For 10 crystals that contain magnesium I computed the band gap and density with PBEsol in VASP. The table gives the results. Only the mean atomic mass is not a calculated quantity here, since it follows from the formula.

```
crystal        structure  band gap (eV)  mean atomic mass (u)  density (g/cm³)
MgHg4SeS4            R3m          0.000                   103            6.712
MgCdTeS               Cm          1.169                    74            4.381
MgCdCu4Si2Se8         Pm          0.592                    67            5.132
Mg5Zn5AgAu            Pm          0.000                    63            5.904
Mg5Au                R32          0.000                    53            4.452
MgCu2           I4_1/amd          0.000                    50            6.012
BaMgFeH6           F-43m          1.345                    25            3.927
Li2MgMn3O8          R-3m          0.729                    24            4.033
CaMg3F8            Pm-3m          6.176                    22            3.390
Mg2P2O7             C2/m          5.382                    20            3.147
```

Broadly, the band gap falls as the density rises across the table, though not in every case. An exception to this tendency: MgCdTeS has a density of 4.381 g/cm³, above the 4.033 g/cm³ of Li2MgMn3O8, but its band gap (1.169 eV) is larger than that of Li2MgMn3O8 (0.729 eV).